## Crystals that contain sodium: effective hole mass and birefringence

For 8 crystals that contain sodium, the table gives the effective hole mass and birefringence as calculated with PBE in VASP.

| crystal | hole mass (mₑ) | birefringence, extraordinary less ordinary index |
|---|---|---|
| NaYbTe2 (R-3m) | 0.307 | -0.432 |
| NaYbSe2 (R-3m) | 0.394 | -0.343 |
| NaLuS2 (R-3m) | 0.507 | -0.320 |
| Cs2Na2TeS (P4mm) | 1.099 | -0.020 |
| Na3PS4 (P-42_1c) | 1.065 | -0.010 |
| NaCl (CsCl type) | 1.305 | 0.000 |
| NaLiSiH6 (F-43m) | 0.663 | 0.000 |
| Na2LaLuO4 (I-4m2) | 1.087 | 0.033 |

NaCl has the largest effective hole mass in the table, 1.305 mₑ, and NaYbTe2 has the smallest effective hole mass, 0.307 mₑ. On the whole, the crystals with the larger effective hole mass also have the higher birefringence. The tendency fails for Cs2Na2TeS against NaLiSiH6: the effective hole mass of Cs2Na2TeS is larger (1.099 mₑ versus 0.663 mₑ), and still its birefringence is lower (-0.020 versus 0.000).